Crystals that contain arsenic: bulk modulus, elastic constant C33 and minimum optical phonon frequency

UPET was used to calculate the bulk modulus, elastic constant C33 and minimum optical phonon frequency of 16 crystals that contain arsenic with PET-OMAD-S, and the results were entered in the table.

```
crystal	bulk modulus (GPa)	C33 (GPa)	min. optical phonon at Γ (cm⁻¹)
Mg6AsP3 (R-3m)	57.27	100	-49
Hf3Cu4As2 (P-62m)	142.78	191	82
Al2GaAs3 (P3m1)	65.96	130	56
Ga2In4As3P3 (P3m1)	61.45	120	30
B2AsN (P-4m2)	195.58	342	298
Al2Ga5Bi3As4 (R3m)	49.60	99	22
VInHg2As4 (I-4)	61.42	69	26
In4As3P (R3m)	55.26	104	35
ZnAl4As4S (R3m)	67.64	131	48
Ga3Sb2As (I-4m2)	52.85	80	53
ZnGeAs2 (I-42d)	65.35	97	67
Al3AsP2 (P-3m1)	95.20	140	96
Al4SbAs3 (P3m1)	61.79	126	46
Al2B2Sb3As (R3m)	67.85	163	34
GaB2SbAs2 (I-4m2)	93.98	165	89
AlIn2As2N (I-4m2)	77.29	106	63
```

A higher bulk modulus mostly went together with a higher elastic constant C33. An exception was VInHg2As4: its bulk modulus of 61.42 GPa was higher than the 49.60 GPa of Al2Ga5Bi3As4, yet its elastic constant C33, 69 GPa, was lower than that of Al2Ga5Bi3As4, 99 GPa. ZnGeAs2 and In4As3P likewise did not follow the tendency: with 65.35 GPa against 55.26 GPa, ZnGeAs2 had the higher bulk modulus, while its elastic constant C33 was lower, at 97 GPa against 104 GPa for In4As3P. A negative entry among the tabulated phonon frequencies marked an imaginary mode and meant that the structure was not stable in this form.